**Computed minimum direct gaps of crystals of two elements**

For 6 crystals of two elements, the minimum direct gaps were calculated at the PBEsol+D3(BJ) level in PySCF. The results are tabulated below. The crystal structures had been relaxed with PBE beforehand. The mean atomic mass column was taken from the formula, not from the calculations.

| crystal | minimum direct gap (eV) | mean atomic mass (u) |
|---|---|---|
| Si3N4 (P6_3/m) | 4.2 | 20.04 |
| Sn3N4 (Fd-3m) | 0.3 | 58.88 |
| Sn3N4 (I-43d) | 0.4 | 58.88 |
| InP (zinc blende) | 0.4 | 72.90 |
| AlSb (zinc blende) | 1.3 | 74.37 |
| Cs2O (R-3m) | 1.0 | 93.94 |

The minimum direct gap and the mean atomic mass appeared unrelated for this set.